**Crystals of space group R-3m that contain cadmium, calculated volume per atom, formation energy, Fermi velocity and density**

Below are volume per atom, formation energy, Fermi velocity and density of 6 crystals of space group R-3m that contain cadmium. All values were calculated with PBE in VASP 6.6.1. PBE usually gives volumes slightly larger than measured, and so densities slightly too low.

| crystal | volume per atom (Å³) | formation energy (eV/atom) | mean Fermi velocity (×10⁵ m/s) | density (g/cm³) |
|---|---|---|---|---|
| MgCd3 | 22.573 | −0.0340 | 10.633 | 6.649 |
| Cd2PCl | 23.136 | −0.3379 | 4.876 | 5.226 |
| Cd2AsCl | 24.625 | −0.3540 | 5.613 | 5.651 |
| InCd | 25.309 | 0.0230 | 15.619 | 7.454 |
| Cd2SbCl | 27.772 | −0.2859 | 6.797 | 5.711 |
| Cd2BiCl | 29.244 | −0.2396 | 6.872 | 6.662 |

Fermi velocity ranges from 4.876 ×10⁵ m/s for Cd2PCl to 15.619 ×10⁵ m/s for InCd. The Fermi velocity and the density tend to rise together: a higher Fermi velocity mostly comes with a higher density. MgCd3 does not fit this trend. Its Fermi velocity is higher than that of Cd2BiCl (10.633 ×10⁵ m/s against 6.872 ×10⁵ m/s), yet its density is lower (6.649 g/cm³ against 6.662 g/cm³). Replacing one element by the next in its group raises the Fermi velocity at each step: Cd2PCl 4.876 ×10⁵ m/s, Cd2AsCl 5.613 ×10⁵ m/s, Cd2SbCl 6.797 ×10⁵ m/s, Cd2BiCl 6.872 ×10⁵ m/s.